# The phonon-limited resistivity at 300 K, density of states near the Fermi level and electron–phonon coupling constant of crystals of space group Cmmm

Here we collect 11 crystals of space group Cmmm and list their phonon-limited resistivity at 300 K, density of states near the Fermi level and electron–phonon coupling constant. All values were calculated with r2SCAN, using the unnamed plane-wave code.

```
crystal    resistivity from phonons at 300 K (μΩ cm)  DOS within 0.2 eV of the Fermi level (states/eV per atom)  electron–phonon coupling λ
Ta5V                                           24.15                                                      1.379                         1.1
V4C3                                           29.85                                                      0.576                         0.5
NiCu3                                           2.88                                                      0.516                         0.1
Al3Ni5                                         10.44                                                      0.394                         0.1
Ti4CN3                                         16.49                                                      0.362                         0.5
Al4Ni3Ag                                        9.60                                                      0.314                         0.3
Al3CuRu2                                       14.41                                                      0.299                         0.4
Zr4CN3                                         15.10                                                      0.291                         0.6
NbWSi2Ge2                                      14.80                                                      0.251                         0.2
Zr4C3O                                         17.56                                                      0.234                         0.4
Zr3TaC4                                        16.58                                                      0.195                         0.4
```

For this set of crystals, density of states near the Fermi level and electron–phonon coupling constant appear to be unrelated. If we sort the table by density of states near the Fermi level, Ta5V comes out on top with 1.379 states/eV per atom and Zr3TaC4 at the bottom with 0.195 states/eV per atom.